## The formation energy, Poisson's ratio, lattice parameter a and density of crystals with the antifluorite structure that contain germanium

The table below lists the formation energy, Poisson's ratio, lattice parameter a and density of 6 crystals with the antifluorite structure that contain germanium, all calculated with r2SCAN in GPAW.

```
crystal  formation energy (eV/atom)  Poisson's ratio  a (Å)  density (g/cm³)
Cu2Ge                        0.1502            0.405   5.64            7.410
Cd2Ge                        0.0956            0.385   6.52            7.145
Zn2Ge                        0.0814            0.368   5.96            6.385
Be2Ge                        0.2343            0.240   5.37            3.879
Mg2Ge                       −0.3421            0.160   6.37            3.110
Ca2Ge                       −0.7088            0.215   7.18            2.738
```

- The Poisson's ratio is highest for Cu2Ge, at 0.405, and lowest for Mg2Ge, at 0.160.
- In most cases a higher density goes with a higher Poisson's ratio.
- One exception concerns Mg2Ge and Ca2Ge. The density is higher for Mg2Ge (3.110 g/cm³) than for Ca2Ge (2.738 g/cm³), while the Poisson's ratio of Mg2Ge, at 0.160, is lower than that of Ca2Ge, at 0.215.
- The Poisson's ratio does not change in one direction along the series Be2Ge 0.240, Mg2Ge 0.160, Ca2Ge 0.215, even though only a single element is swapped down the group.